## Density and maximum atomic spin moment for a set of crystals that contain calcium

We report here the density and maximum atomic spin moment of 6 crystals that contain calcium, each calculated with HSE06 in VASP.

| crystal | density (g/cm³) | max. spin moment of an atom (μB) |
|---|---|---|
| Ca2RuBiO6 (Fm-3m) | 5.7 | 2.237 |
| Ca2LaRuO6 (C2/m) | 5.0 | 2.232 |
| Ca2YRuO6 (C2/m) | 4.7 | 2.218 |
| Ca2LuRuO6 (C2/m) | 5.9 | 2.211 |
| Ca2ScRuO6 (C2/m) | 4.5 | 2.187 |
| Ca2NiN2 (I4/mmm) | 3.6 | 1.248 |

- Among the crystals listed, the highest density is found for Ca2LuRuO6, at 5.9 g/cm³, while Ca2NiN2 has the lowest, at 3.6 g/cm³.
- There is a clear tendency for the maximum atomic spin moment to be larger in crystals whose density is higher.
- For Ca2LuRuO6 and Ca2LaRuO6, the trend does not hold: the density is 5.9 g/cm³ for Ca2LuRuO6 and 5.0 g/cm³ for Ca2LaRuO6, whereas the maximum atomic spin moment is 2.211 μB and 2.232 μB, respectively, so the maximum atomic spin moment of Ca2LuRuO6 is smaller.
- A steady rise of the density is seen when one element is replaced by the next heavier one of its group: Ca2ScRuO6 4.5 g/cm³, Ca2YRuO6 4.7 g/cm³, Ca2LaRuO6 5.0 g/cm³.

Some of these crystals exist only on paper, and calculations of this kind cannot tell whether all of them can be made.